For 9 crystals of space group P4/mmm that contain sulfur we calculated the density, band gap and Debye temperature with r2SCAN, using the unnamed plane-wave code. The results are collected in the table below.

| crystal | density (g/cm³) | band gap (eV) | elastic Debye temperature (K) |
|---|---|---|---|
| GaInS2 | 5.10 | 0.0 | 291.68 |
| Ge2SeS | 5.07 | 0.0 | 378.24 |
| HfSF2 | 5.00 | 1.9 | 378.09 |
| ZrSF2 | 3.15 | 1.5 | 447.34 |
| TiSF2 | 2.80 | 0.3 | 570.38 |
| Pb2SeS | 7.75 | 0.6 | 214.32 |
| LaSc2S4Cl | 2.84 | 1.0 | 272.36 |
| SnSF2 | 3.80 | 0.0 | 382.62 |
| Sn3PbSe3S | 6.37 | 0.0 | 241.82 |

The highest Debye temperature in the table belongs to TiSF2, and the lowest Debye temperature belongs to Pb2SeS. Sorting by density and by Debye temperature gives broadly opposite orders, since crystals with a higher density tend to have a lower Debye temperature. A counterexample: Ge2SeS (density 5.07 g/cm³, Debye temperature 378.24 K) and LaSc2S4Cl (density 2.84 g/cm³, Debye temperature 272.36 K). The density of Ge2SeS is higher, yet its Debye temperature is higher.